The following table reports the energy above the bulk and layer spacing of 14 sheets that contain selenium. All values were computed at the LDA level with GPAW 26.7.0.

```
crystal,form,energy above the bulk (J/m²),layer spacing (Å)
MoTeSe,3 layers,0.23,6.63
Ga2SeS,3 layers,0.14,7.76
Al2SeS,3 layers,0.13,7.96
PtSe2,4 layers,0.43,4.79
HfTeSe,3 layers,0.25,6.31
GaInSe2,2 layers,0.17,8.00
SnSeS,4 layers,0.20,5.75
WSe2,4 layers,0.21,6.41
TaSe2,2 layers,0.25,6.32
WTeSe,2 layers,0.24,6.42
TiSe2,2 layers,0.33,5.86
ZrSe2,5 layers,0.29,5.95
GaSe,3 layers,0.14,7.89
MoSe2,5 layers,0.21,6.33
```

In general, a higher energy above the bulk is accompanied by a smaller layer spacing. Not all crystals follow this pattern. The energy above the bulk is higher for TaSe2 (0.25 J/m²) than for SnSeS (0.20 J/m²), whereas the layer spacing of TaSe2 (6.32 Å) is larger than that of SnSeS (5.75 Å). A further exception is found for WTeSe and MoSe2. Although WTeSe has the higher energy above the bulk (0.24 J/m² against 0.21 J/m²), its layer spacing is larger than that of MoSe2 (6.42 Å against 6.33 Å). The largest layer spacing in the table is that of GaInSe2, at 8.00 Å, whereas PtSe2, at 4.79 Å, has the smallest.